**Results for crystals of space group Cm that contain silicon: mean nearest-neighbour distance, bulk modulus and shear modulus**

This section reports mean nearest-neighbour distance, bulk modulus and shear modulus of 10 crystals of space group Cm that contain silicon, computed with PET-OMat-S in UPET 0.3.1. Unlike the other columns, the mean atomic mass is obtained from the formula and not computed.

| crystal | mean nearest-neighbour distance (Å) | bulk modulus (GPa) | mean atomic mass (u) | shear modulus (GPa) |
|---|---|---|---|---|
| Co5Pt3Si8 | 2.31 | 183.4 | 69.0 | 78.8 |
| NiPdPt6Si8 | 2.41 | 167.5 | 97.5 | 63.2 |
| CoNiPt6Si4Ge4 | 2.41 | 157.4 | 105.7 | 55.9 |
| Pd5Pt3Si8 | 2.44 | 153.8 | 83.9 | 63.0 |
| Zr2HfTi4TaSi8 | 2.52 | 148.1 | 59.9 | 92.5 |
| Ni2SiGe | 2.32 | 147.2 | 54.5 | 55.5 |
| HfTiV2Si8 | 2.49 | 141.7 | 46.1 | 85.9 |
| Si8GeSnC2 | 2.14 | 89.2 | 36.7 | 51.3 |
| Si8Ge2SnC | 2.25 | 82.4 | 41.7 | 51.4 |
| Si6Sn5C | 2.35 | 37.6 | 64.5 | 8.4 |

Crystals with a larger mean nearest-neighbour distance tend to have a higher shear modulus as well, though not in every case. A counterexample is CoNiPt6Si4Ge4 against Co5Pt3Si8: its mean nearest-neighbour distance is larger (2.41 Å against 2.31 Å), but its shear modulus of 55.9 GPa is lower than the 78.8 GPa of Co5Pt3Si8. A further exception is Si6Sn5C. Its mean nearest-neighbour distance is larger than that of Si8Ge2SnC (2.35 Å against 2.25 Å), yet its shear modulus is lower (8.4 GPa against 51.4 GPa). The highest shear modulus in the table belongs to Zr2HfTi4TaSi8 (92.5 GPa), the lowest to Si6Sn5C (8.4 GPa).